The table below lists the mean nearest-neighbour distance, elastic constant C12 and transverse speed of sound of 8 crystals of the CsCl type, calculated with PBE in the unnamed code.

| crystal | mean nearest-neighbour distance (Å) | C12 (GPa) | transverse speed of sound (km/s) |
|---|---|---|---|
| LaZn | 3.260 | 36 | 1.98 |
| YZn | 3.100 | 45 | 2.44 |
| ScCu | 2.822 | 69 | 2.78 |
| AlIr | 2.612 | 193 | 2.61 |
| YRh | 2.972 | 87 | 2.12 |
| SrHg | 3.474 | 18 | 1.51 |
| MoSb | 2.877 | 101 | 2.94 |
| MgAg | 2.889 | 56 | 2.15 |

On the whole, the mean nearest-neighbour distance runs against the elastic constant C12: where the elastic constant C12 is higher, the mean nearest-neighbour distance is usually smaller. An exception is YRh: its elastic constant C12 (87 GPa) is higher than that of ScCu (69 GPa), yet its mean nearest-neighbour distance (2.972 Å) is larger than that of ScCu (2.822 Å). The largest mean nearest-neighbour distance in the table belongs to SrHg (3.474 Å), and the smallest to AlIr (2.612 Å).